## Calculated density of states near the Fermi level and defect formation energy of point defects in crystals that contain gallium

We calculated the density of states near the Fermi level and defect formation energy of 8 point defects in crystals that contain gallium with PBEsol in VASP. The table collects the results.

```
crystal     crystal structure                                                defect  DOS within 0.4 eV of the Fermi level (states/eV per atom)  defect formation energy (eV)
Li3Ga2Ag3               P-6m2            Ga vacancy (site 2 of 2), cell of 23 atoms                                                      0.335                         0.925
Sr2Al2GaGe               Pmm2  Al vacancy (next to 2 Ga and 1 Ge), cell of 23 atoms                                                      0.492                         1.551
GaIn5As6                 Amm2           In vacancy (next to 6 As), cell of 23 atoms                                                      0.351                         0.837
Al2Ga2AsN3                 Pm             N vacancy (site 1 of 3), cell of 31 atoms                                                      0.120                         2.796
Al2Ga2PdGe                R3m                   Ge-on-Pd antisite, cell of 24 atoms                                                      0.323                         2.254
Ga7Pt3                  Im-3m            Ga vacancy (7-fold site), cell of 39 atoms                                                      0.279                         1.324
Ti2GaAs3                P-6m2                   Ti-on-Ga antisite, cell of 24 atoms                                                      0.712                        -1.823
GaIn2SbAs2               P3m1  As vacancy (next to 1 Ga and 3 In), cell of 23 atoms                                                      0.193                         2.172
```

Crystals with a higher defect formation energy tend to have a lower density of states near the Fermi level. One exception is the Al vacancy in Sr2Al2GaGe, whose defect formation energy (1.551 eV) is higher than that of the Ga vacancy in Li3Ga2Ag3 (0.925 eV) while its density of states near the Fermi level (0.492 states/eV per atom) is higher than that of the Ga vacancy in Li3Ga2Ag3 (0.335 states/eV per atom). In the table, the highest defect formation energy belongs to the N vacancy in Al2Ga2AsN3 (2.796 eV) and the lowest defect formation energy to the Ti-on-Ga antisite in Ti2GaAs3 (-1.823 eV). Crystals that contain aluminium (3 in the table) average 2.200 eV in defect formation energy, the others 0.687 eV. The defects considered are neutral, and the pure elements serve as the reservoirs for exchanged atoms.